Each of the 11 chromium-doped crystals in the table was calculated with MACE-MPA-0 in MACE, and the table gives the resulting substitution energy and change in volume per atom.

```
crystal  crystal structure                      defect  substitution energy (eV)  change in volume (%)
WSi2                I4/mmm  Cr-doped, cell of 27 atoms                       0.4                  −0.9
Ir                     fcc  Cr-doped, cell of 27 atoms                      −0.8                  −0.2
ZnSnP2               I-42d  Cr-doped, cell of 32 atoms                       0.9                  −1.8
W                      bcc  Cr-doped, cell of 32 atoms                       0.3                  −0.7
AuSn             NiAs type  Cr-doped, cell of 32 atoms                       1.0                  −0.8
SiC                 P6_3mc  Cr-doped, cell of 48 atoms                       2.7                   0.2
NbN                WC type  Cr-doped, cell of 36 atoms                       1.9                  −0.8
WMoN2                 Pmm2  Cr-doped, cell of 32 atoms                      −0.3                  −0.8
Al5Mo                 R-3c  Cr-doped, cell of 48 atoms                       1.4                  −0.3
MgMnS3                 R-3  Cr-doped, cell of 30 atoms                      −0.1                   0.6
VB2                 P6/mmm  Cr-doped, cell of 24 atoms                       1.1                  −0.7
```

In change in volume per atom, the table spans from Cr-doped ZnSnP2, at −1.8 %, up to Cr-doped MgMnS3, at 0.6 %. In this table, change in volume per atom and substitution energy show no clear relation to each other. Each defect is treated as neutral, and its energy is taken for atoms exchanged with the pure elements.